We calculate electron affinity, minimum direct gap and ionisation energy for 14 single layers that contain sulfur with r2SCAN, using VASP 6.6.1, and list them below. All structures were relaxed with PBEsol before these calculations.

| crystal | electron affinity (eV) | minimum direct gap (eV) | ionisation energy (eV) |
|---|---|---|---|
| HfMoSnS6 | 5.567 | 0.304 | 5.843 |
| Sb4Te3S3 | 4.831 | 0.323 | 4.979 |
| TiS3 | 5.046 | 0.543 | 5.589 |
| ZrHfSn2S8 | 6.236 | 0.611 | 6.847 |
| Ti2SeS3 | 5.851 | 0.724 | 6.503 |
| Zr3HfSe6S2 | 5.220 | 0.731 | 5.951 |
| NbSI2 | 4.747 | 0.736 | 5.483 |
| ZrHf2TiS8 | 5.562 | 0.918 | 6.481 |
| TiSnS4 | 6.312 | 1.029 | 6.637 |
| Hf3Se2S4 | 5.030 | 1.227 | 6.102 |
| ZrSnS4 | 6.238 | 1.314 | 6.845 |
| HfSnS4 | 6.185 | 1.448 | 6.861 |
| Hf2SnS6 | 5.417 | 1.969 | 6.840 |
| CdSnP2S6 | 3.651 | 2.422 | 5.735 |

A larger electron affinity mostly goes with a higher ionisation energy. Not every pair follows the rule. The electron affinity of TiSnS4 is larger than that of HfSnS4, 6.312 eV against 6.185 eV, yet its ionisation energy, 6.637 eV, is lower than that of HfSnS4, 6.861 eV. The mean ionisation energy is 6.515 eV for the 7 crystals that contain tin and 5.870 eV for all others.